For 13 crystals of space group P2/m that contain arsenic, the lattice parameter b, density and formation energy were calculated with PET-OMat-S using UPET 0.3.1, and the results are given below.

| crystal | b (Å) | density (g/cm³) | formation energy (eV/atom) |
|---|---|---|---|
| CrMoAs4 | 3.088 | 6.8 | -0.05 |
| Cr3FeAs4 | 3.627 | 6.7 | -0.14 |
| Cr3RuAs4 | 3.691 | 7.1 | -0.14 |
| Cr3CoAs4 | 3.616 | 6.8 | -0.15 |
| GaAlAs2 | 4.083 | 4.2 | -0.22 |
| Fe3NiAs8 | 2.946 | 7.4 | -0.25 |
| OsAsP | 2.981 | 10.1 | -0.32 |
| NbMoAs4 | 3.378 | 7.6 | -0.36 |
| TaNbAs4 | 3.425 | 8.6 | -0.45 |
| NaScZn4As4 | 4.129 | 5.2 | -0.47 |
| RbMg4ScAs4 | 4.371 | 3.6 | -0.66 |
| BaNiPdAs2 | 4.310 | 6.9 | -0.68 |
| BaCaMg4As4 | 4.457 | 3.7 | -0.92 |

Of all entries, the lattice parameter b of BaCaMg4As4 was largest (4.457 Å), and that of Fe3NiAs8 was smallest (2.946 Å). Density and lattice parameter b tended to move in opposite directions: where the density was higher, the lattice parameter b was mostly smaller. BaNiPdAs2 was an exception when compared with Cr3FeAs4. Its density was higher, 6.9 g/cm³ against 6.7 g/cm³, and yet its lattice parameter b was larger, 4.310 Å against 3.627 Å. The density of CrMoAs4 (6.8 g/cm³) was close to that of BaNiPdAs2 (6.9 g/cm³). Their lattice parameter b, however, was clearly different, at 3.088 Å and 4.310 Å.